The following table summarizes the maximum atomic spin moment and maximum gap near the Fermi level calculated for 13 point defects in crystals that contain oxygen, where every calculation used PBE in VASP.

```
crystal    crystal structure                                            defect  max. spin moment of an atom (μB)  max. gap near the Fermi level (eV)
NaCoO2                  R-3m                                          7.14% Cl                             0.288                               0.522
NiSbO3                    R3                         N-doped, cell of 40 atoms                             1.447                               0.343
SiGe3O8                   P2                  F interstitial, cell of 25 atoms                             0.500                               0.845
SiO2                     I-4                         B-doped, cell of 36 atoms                             0.231                               5.221
Mg3ZnO4                 R-3m        Mg vacancy (site 1 of 2), cell of 31 atoms                             0.246                               3.028
CeO2                fluorite                        Gd-doped, cell of 24 atoms                             6.678                               1.796
LiTaO3                   R3c               Ta-on-Li antisite, cell of 40 atoms                             0.699                               2.678
Al2O3                    R3m        Al vacancy (6-fold site), cell of 34 atoms                             0.425                               3.998
ZnIn4CdO8              F-43m               Zn-on-In antisite, cell of 28 atoms                             0.126                               0.720
Li2GeTeO6                 R3                      Ge vacancy, cell of 39 atoms                             0.447                               1.624
Ga3InO6                   Cm        Ga vacancy (site 1 of 3), cell of 29 atoms                             0.542                               0.846
MgZn3O4                   Cm                        Cu-doped, cell of 32 atoms                             0.575                               0.415
LiCoO2                  R-3m  12.5% Pb, +2% biaxial strain in the (0001) plane                             0.155                               0.690
```

Within this table, the maximum atomic spin moment and the maximum gap near the Fermi level show no clear relation to each other.